Below are density of states near the Fermi level and change in volume per atom of 13 zirconium-doped crystals, calculated with HSE06 using the unnamed plane-wave code.

| crystal | crystal structure | defect | DOS within 0.4 eV of the Fermi level (states/eV per atom) | change in volume (%) |
|---|---|---|---|---|
| RuO2 | P4_2/mnm | Zr-doped, cell of 24 atoms | 0.24 | 3.4 |
| TiS | WC type | Zr-doped, cell of 36 atoms | 0.13 | 1.3 |
| NbCr2 | cubic Laves | Zr-doped, cell of 24 atoms | 0.60 | 1.0 |
| Ti2In5 | P4/mbm | Zr-doped, cell of 28 atoms | 0.49 | 1.3 |
| Hf2Ge | I4/mcm | Zr-doped, cell of 24 atoms | 0.30 | 0.2 |
| Nb2Ni | I4/mcm | Zr-doped, cell of 24 atoms | 0.79 | 1.0 |
| IrO2 | P4_2/mnm | Zr-doped, cell of 24 atoms | 0.33 | 2.9 |
| Sc2C | CdI2 type | Zr-doped, cell of 27 atoms | 0.57 | -0.3 |
| Au5Sn | R32 | Zr-doped, cell of 24 atoms | 0.27 | -0.4 |
| PtSi | Pnma | Zr-doped, cell of 32 atoms | 0.23 | 1.4 |
| Au | fcc | Zr-doped, cell of 27 atoms | 0.32 | 0.8 |
| Ir | fcc | Zr-doped, cell of 27 atoms | 0.66 | 1.4 |
| AuSn | NiAs type | Zr-doped, cell of 32 atoms | 0.35 | -0.4 |

I see no consistent link between the change in volume per atom and the density of states near the Fermi level in these data.